### Calculated maximum zone-centre phonon frequency without LO shift, birefringence and refractive index of crystals that contain lutetium

The table below lists the calculated maximum zone-centre phonon frequency without LO shift, birefringence and refractive index of 11 crystals that contain lutetium, obtained with PBEsol in VASP.

| crystal | structure | max. phonon at Γ, no LO shift (cm⁻¹) | birefringence, extraordinary less ordinary index | long-wavelength refractive index |
|---|---|---|---|---|
| LuVO4 | I4_1/amd | 905 | 0.1962 | 2.12 |
| LuYH6O6 | P-6 | 3650 | 0.0716 | 1.87 |
| LuTaO4 | P-4m2 | 672 | -0.2791 | 2.41 |
| LuSc3N4 | P-43m | 602 | 0.0000 | 2.60 |
| Lu2Zr2O7 | Fd-3m | 774 | 0.0000 | 2.22 |
| LuNbSi2O8 | I-4m2 | 1052 | 0.0870 | 2.11 |
| LaLuAl2O6 | R32 | 759 | -0.0432 | 2.09 |
| NaLuS2 | R-3m | 283 | -0.3445 | 2.35 |
| LuScO3 | P-3m1 | 585 | -0.0758 | 2.19 |
| LuGa2InO6 | P-3m1 | 681 | -0.0048 | 2.09 |
| LaLuO3 | P6_3/mmc | 585 | -0.0364 | 2.07 |

Reading down the column, LuYH6O6 has the highest maximum zone-centre phonon frequency without LO shift, 3650 cm⁻¹, and NaLuS2 the lowest, 283 cm⁻¹. As a rule, though not without exceptions, a higher maximum zone-centre phonon frequency without LO shift goes together with a higher birefringence in this table.

Against the tendency, LaLuAl2O6 combines a higher maximum zone-centre phonon frequency without LO shift than LuSc3N4 (759 cm⁻¹ against 602 cm⁻¹) with a birefringence that is lower (-0.0432 against 0.0000). Both LuTaO4 and LuGa2InO6 have close values of maximum zone-centre phonon frequency without LO shift (672 cm⁻¹ and 681 cm⁻¹), yet LuTaO4 has a birefringence of -0.2791 and LuGa2InO6 one of -0.0048. Whether every one of these crystals can actually be made is not shown by such calculations. Some exist only on paper.